Calculated degree of spin polarisation near the Fermi level, density of states near the Fermi level and net spin moment per atom of crystals that contain vanadium

This section reports degree of spin polarisation near the Fermi level, density of states near the Fermi level and net spin moment per atom of 14 crystals that contain vanadium, computed with LDA in Quantum ESPRESSO. All calculations used geometries relaxed beforehand with PBE+D3(BJ). The mean atomic mass is not a calculated quantity. It follows directly from the chemical formula.

| crystal | degree of spin polarisation (%) | DOS within 0.2 eV of the Fermi level (states/eV per atom) | mean atomic mass (u) | net moment per atom (μB) |
|---|---|---|---|---|
| V2TeSe3 (P3m1) | 0.2 | 0.85 | 78 | 0.08 |
| TaVTe4 (P2/m) | 6.6 | 0.69 | 124 | 0.15 |
| V2CO2 (I-4m2) | 28.1 | 0.83 | 29 | 0.09 |
| VSbI4Cl4 (Pmmm) | 44.5 | 0.46 | 82 | 0.08 |
| VPtSe3S (P3m1) | 45.6 | 0.44 | 86 | 0.18 |
| VSn2Se3S3 (P3m1) | 58.6 | 0.27 | 69 | 0.11 |
| VSnSe4 (P-3m1) | 61.4 | 0.45 | 81 | 0.18 |
| TiVI6 (P-31m) | 65.9 | 0.75 | 108 | 0.29 |
| VPtSe2S2 (P3m1) | 68.8 | 0.46 | 78 | 0.20 |
| VSnSeS3 (P3m1) | 69.7 | 0.42 | 57 | 0.18 |
| VPtSe4 (P-3m1) | 71.7 | 0.45 | 94 | 0.20 |
| V2AsPS6 (Cm) | 89.4 | 0.58 | 40 | 0.40 |
| VClO (Pmmn) | 100.0 | 0.89 | 34 | 0.67 |
| VCl3 (R-3) | 100.0 | 0.97 | 39 | 0.50 |

A mean net spin moment per atom of 0.42 μB is found for the 3 crystals that contain chlorine, and one of 0.19 μB for the rest. The degree of spin polarisation near the Fermi level and the net spin moment per atom broadly rise together: a higher degree of spin polarisation near the Fermi level usually comes with a larger net spin moment per atom.

A counterexample is VSbI4Cl4 against TaVTe4: its degree of spin polarisation near the Fermi level is higher (44.5 % against 6.6 %), but its net spin moment per atom of 0.08 μB is smaller than the 0.15 μB of TaVTe4. A further exception is VSnSeS3. Its degree of spin polarisation near the Fermi level is higher than that of TiVI6 (69.7 % against 65.9 %), yet its net spin moment per atom is smaller (0.18 μB against 0.29 μB).